The Young's modulus, elastic constant C33, elastic constant C11 and density shown here for 12 crystals of space group R-3m that contain oxygen are calculated values. UPET was used, with PET-MAD-S 1.6 as the method.

| crystal | Young's modulus (GPa) | C33 (GPa) | C11 (GPa) | density (g/cm³) |
|---|---|---|---|---|
| NaLiCo2O4 | 229.7 | 237.32 | 340.5 | 5.09 |
| GaCuO2 | 179.8 | 504.73 | 252.2 | 6.29 |
| MoGeO2 | 157.6 | 289.90 | 225.8 | 7.11 |
| CuScO2 | 138.2 | 411.82 | 215.0 | 4.59 |
| GaAgO2 | 127.0 | 407.37 | 247.2 | 7.26 |
| Sr3P2O8 | 123.2 | 201.66 | 157.2 | 4.53 |
| Sr3V2O8 | 102.5 | 215.03 | 125.0 | 4.48 |
| InCuO2 | 100.3 | 332.91 | 177.2 | 6.40 |
| InAgO2 | 77.4 | 296.38 | 170.9 | 7.17 |
| PtSnO2 | 74.7 | 327.69 | 156.9 | 9.95 |
| Ra2SrP2O8 | 61.9 | 124.16 | 99.8 | 6.13 |
| Ba2AuClO2 | 36.0 | 56.09 | 71.6 | 5.70 |

Of all crystals in the table, Ba2AuClO2 has the lowest elastic constant C33 (56.09 GPa) and GaCuO2 the highest (504.73 GPa). Crystals with a higher elastic constant C11 tend to have a higher elastic constant C33 as well.

NaLiCo2O4 and CuScO2 go against this. Although the elastic constant C11 of NaLiCo2O4 (340.5 GPa) is higher than that of CuScO2 (215.0 GPa), a lower elastic constant C33 is obtained for NaLiCo2O4: 237.32 GPa against 411.82 GPa. A further exception is seen for MoGeO2 and InCuO2, where MoGeO2 has the higher elastic constant C11 (225.8 GPa vs. 177.2 GPa) while its elastic constant C33, 289.90 GPa, is lower than that of InCuO2, 332.91 GPa. The 3 crystals that contain copper have a mean elastic constant C33 of 416.49 GPa, the others one of 239.51 GPa.